For 15 crystals of the CsCl type, the Fermi velocity and volume per atom are given in the following table. The values were obtained from calculations with optB88-vdW in VASP 6.6.1.

```
crystal  mean Fermi velocity (×10⁵ m/s)  volume per atom (Å³)
VFe                                2.77                11.776
YMg                                2.88                26.846
YZn                                2.90                22.554
TiRh                               3.36                14.927
FeCo                               3.53                11.344
AlIr                               3.74                13.748
TiMo                               4.08                15.691
ZrMo                               4.47                18.544
ZnRh                               4.95                13.768
AlRu                               5.39                13.522
YAu                                6.07                23.106
WMo                                6.33                15.988
AlCu                               9.33                13.409
AlAg                               9.59                16.978
CdCu                              14.18                16.335
```

A clear link between Fermi velocity and volume per atom is not apparent in this set of crystals.